The table lists change in volume per atom, distance to the site's neighbours, density of states near the Fermi level and substitution energy for 9 point defects in crystals that contain tantalum, calculated with r2SCAN in the unnamed code.

```json
[
  {"crystal": "Ta15W", "crystal structure": "Pm-3m", "defect": "Zr-doped, cell of 32 atoms", "change in volume (%)": 0.7, "mean distance to neighbours (Å)": 2.94, "DOS within 0.4 eV of the Fermi level (states/eV per atom)": 1.2, "substitution energy (eV)": 0.500},
  {"crystal": "Ta4NbC4", "crystal structure": "I4/m", "defect": "N-doped, cell of 36 atoms", "change in volume (%)": -0.4, "mean distance to neighbours (Å)": 2.22, "DOS within 0.4 eV of the Fermi level (states/eV per atom)": 0.3, "substitution energy (eV)": -0.723},
  {"crystal": "TiTaCN", "crystal structure": "R3m", "defect": "Sb-doped, cell of 28 atoms", "change in volume (%)": 1.9, "mean distance to neighbours (Å)": 2.23, "DOS within 0.4 eV of the Fermi level (states/eV per atom)": 0.3, "substitution energy (eV)": 6.417},
  {"crystal": "Ta3Nb2C5", "crystal structure": "R-3m", "defect": "Al-doped, cell of 40 atoms", "change in volume (%)": -0.7, "mean distance to neighbours (Å)": 2.19, "DOS within 0.4 eV of the Fermi level (states/eV per atom)": 0.3, "substitution energy (eV)": 1.755},
  {"crystal": "TaGe2", "crystal structure": "P6_222", "defect": "Ga-doped, cell of 27 atoms", "change in volume (%)": -0.1, "mean distance to neighbours (Å)": 2.78, "DOS within 0.4 eV of the Fermi level (states/eV per atom)": 0.3, "substitution energy (eV)": -0.310},
  {"crystal": "ZrTa5C6", "crystal structure": "P-3m1", "defect": "N-doped, cell of 48 atoms", "change in volume (%)": -0.1, "mean distance to neighbours (Å)": 2.28, "DOS within 0.4 eV of the Fermi level (states/eV per atom)": 0.3, "substitution energy (eV)": -0.736},
  {"crystal": "Hf2Ta3NbC6", "crystal structure": "Pm", "defect": "O-doped, cell of 24 atoms", "change in volume (%)": 0.1, "mean distance to neighbours (Å)": 2.36, "DOS within 0.4 eV of the Fermi level (states/eV per atom)": 0.2, "substitution energy (eV)": -3.077},
  {"crystal": "TaNb4N5", "crystal structure": "P-6m2", "defect": "Ti-doped, cell of 40 atoms", "change in volume (%)": -0.5, "mean distance to neighbours (Å)": 2.22, "DOS within 0.4 eV of the Fermi level (states/eV per atom)": 0.2, "substitution energy (eV)": -0.466},
  {"crystal": "TaAl4Ir5", "crystal structure": "P4/mmm", "defect": "Nb-doped, cell of 40 atoms", "change in volume (%)": 0.0, "mean distance to neighbours (Å)": 2.87, "DOS within 0.4 eV of the Fermi level (states/eV per atom)": 0.2, "substitution energy (eV)": 0.031}
]
```

In most pairs, the crystal with the larger change in volume per atom also has the larger distance to the site's neighbours. The tendency does not hold for Sb-doped TiTaCN and Ga-doped TaGe2. The change in volume per atom of Sb-doped TiTaCN is larger, at 1.9 % against -0.1 %, but its distance to the site's neighbours is smaller: 2.23 Å against 2.78 Å. Of the crystals in the table, 4 contain niobium. Their mean change in volume per atom is -0.4 %, and that of the others is 0.5 %. The change in volume per atom ranges from -0.7 % for Al-doped Ta3Nb2C5 up to 1.9 % for Sb-doped TiTaCN. Here the defects carry no charge, and their energies refer to exchange of atoms with the pure elements.